## Electron affinity, ionisation energy and mean nearest-neighbour distance for a set of films that contain oxygen

The table below lists the calculated electron affinity, ionisation energy and mean nearest-neighbour distance of 11 films that contain oxygen. All values were obtained with PBE in SIESTA.

| crystal | crystal structure | film | electron affinity (eV) | ionisation energy (eV) | mean nearest-neighbour distance (Å) |
|---|---|---|---|---|---|
| Na2O(111) | antifluorite | 19.2 Å | 1.02 | 2.75 | 2.44 |
| BaSnO2(010) | P2_1/c | 16.4 Å | 1.09 | 3.11 | 2.27 |
| YOF(0001) | R-3m | 12.5 Å | 1.55 | 6.09 | 2.33 |
| BaWO4(001) | I4_1/a | 6.5 Å | 1.91 | 6.46 | 1.96 |
| HfO2(100) | Pca2_1 | 5.3 Å | 3.04 | 7.08 | 2.00 |
| LiO2(001) | Pnnm | 5.3 Å | 4.24 | 4.58 | 1.56 |
| Ta2O5(010) | Pmmn | 19.7 Å | 4.33 | 5.32 | 1.92 |
| ZnO(10-10) | wurtzite | 11.4 Å | 4.52 | 5.68 | 1.95 |
| SiO2(0001) | P3_121 | 5.5 Å | 4.85 | 8.29 | 1.60 |
| GeO2(100) | P4_12_12 | 7.5 Å | 5.14 | 7.28 | 1.78 |
| HfGeO4(100) | Cmmm | 9.8 Å | 7.21 | 7.52 | 1.94 |

The mean nearest-neighbour distance and the electron affinity tend to move in opposite directions: a larger mean nearest-neighbour distance usually comes with a smaller electron affinity. Against this trend, HfGeO4(100) has a larger mean nearest-neighbour distance than LiO2(001) (1.94 Å versus 1.56 Å), and still the electron affinity of HfGeO4(100) is larger: 7.21 eV against 4.24 eV. At the upper end of the mean nearest-neighbour distance column stands Na2O(111) with 2.44 Å. At the lower end stands LiO2(001) with 1.56 Å. Although ZnO(10-10) and HfGeO4(100) are very close in mean nearest-neighbour distance, at 1.95 Å and 1.94 Å, their values of the electron affinity, 4.52 eV and 7.21 eV, are clearly apart.